## Computed change in volume per atom and distance to the site's neighbours for point defects in crystals that contain tellurium

Using PBE+D3(BJ) in VASP, change in volume per atom and distance to the site's neighbours were calculated for 11 point defects in crystals that contain tellurium, and the table gives the results.

| crystal | crystal structure | defect | change in volume (%) | mean distance to neighbours (Å) |
|---|---|---|---|---|
| BiSbTe3 | R-3m | I-doped, cell of 30 atoms | 1.021 | 3.219 |
| Mo4Te3SeS4 | P3m1 | 25% V | -1.031 | 2.385 |
| Bi2Te3 | R-3m | I-doped, cell of 35 atoms | 0.998 | 3.243 |
| HfTeSe | P3m1 | 16.7% Bi | -0.482 | 3.118 |
| ZrSiTe | P4/nmm | P-doped, cell of 48 atoms | -2.307 | 2.646 |
| Mo4TeSe5S2 | P3m1 | 6.67% Cl | -0.400 | 2.503 |
| Sb6Te4Se3S2 | P1 | I-doped, cell of 30 atoms | 1.179 | 3.207 |
| Sb2Te2Se | R-3m | Bi-doped, cell of 35 atoms | -0.023 | 3.014 |
| MoTeS | P-3m1 | 25% I, −0.8% biaxial strain in the (0001) plane | 1.053 | 2.842 |
| BiSb3Te4S2 | Cm | Pb-doped, cell of 30 atoms | 0.607 | 2.950 |
| Sn4TeS7 | P3m1 | 25% Al | -6.498 | 2.434 |

I-doped Bi2Te3 shows the largest distance to the site's neighbours here (3.243 Å), Mo4Te3SeS4 with 25% V the smallest (2.385 Å). Crystals with a larger change in volume per atom mostly have a larger distance to the site's neighbours as well, though not without exceptions. Against the trend, the distance to the site's neighbours of MoTeS with 25% I (2.842 Å) is smaller than that of HfTeSe with 16.7% Bi (3.118 Å), even though the change in volume per atom of MoTeS with 25% I is larger, 1.053 % against -0.482 %. Comparing I-doped Sb6Te4Se3S2 with I-doped Bi2Te3 gives a further exception: the change in volume per atom is larger for I-doped Sb6Te4Se3S2 (1.179 %) than for I-doped Bi2Te3 (0.998 %), but the distance to the site's neighbours is smaller for I-doped Sb6Te4Se3S2 (3.207 Å) than for I-doped Bi2Te3 (3.243 Å). A mean distance to the site's neighbours of 2.577 Å belongs to the 3 crystals that contain molybdenum. For the remaining crystals it is 2.979 Å.